### Comparing band gap, electron affinity and ionisation energy across films that contain tin

The table lists the band gap, electron affinity and ionisation energy of 11 films that contain tin. We calculate all values with PBEsol in VASP.

\begin{tabular}{lrrrrr}
\hline
crystal & crystal structure & film & band gap (eV) & electron affinity (eV) & ionisation energy (eV) \\
\hline
SnO2(110) & rutile & 10.1 Å & 0.78 & 6.528 & 7.306 \\
CdSnO3(001) & Pnma & 11.0 Å & 0.74 & 5.914 & 6.657 \\
SnSiO4(010) & – & 9 Å, O at the surface & 1.98 & 5.839 & 7.824 \\
Ti2GeSnO8(001) & Immm & 9.8 Å & 1.36 & 5.828 & 7.184 \\
SnS2(001) & Fd-3m & 10.3 Å & 0.87 & 5.113 & 5.979 \\
SiGe2Sn(10-10) & P6\_3mc & 3.6 Å, H-capped & 1.15 & 3.650 & 4.803 \\
GeSn(100) & Pmma & 4.3 Å, H-capped & 1.40 & 3.456 & 4.852 \\
Si4GeSn(010) & Imm2 & 4.0 Å, H-capped & 1.48 & 3.279 & 4.760 \\
SiSn(100) & Ama2 & 4.2 Å, H-capped & 1.85 & 3.165 & 5.011 \\
Si2GeSn(11-20) & P3m1 & 4.0 Å, H-capped & 2.47 & 2.949 & 5.417 \\
Ba2SnO4(001) & – & 13 Å, Ba at the surface & 2.48 & 1.302 & 3.781 \\
\hline
\end{tabular}

At 2.48 eV, the band gap of Ba2SnO4(001) is the largest band gap in the table. The smallest band gap belongs to CdSnO3(001), with 0.74 eV. The band gap and the electron affinity mostly move in opposite directions: a larger band gap usually comes with a smaller electron affinity. The trend breaks for SnSiO4(010) and SiGe2Sn(10-10). Although the band gap of SnSiO4(010) is larger (1.98 eV, compared with 1.15 eV for SiGe2Sn(10-10)), the electron affinity of SnSiO4(010) is larger (5.839 eV, compared with 3.650 eV).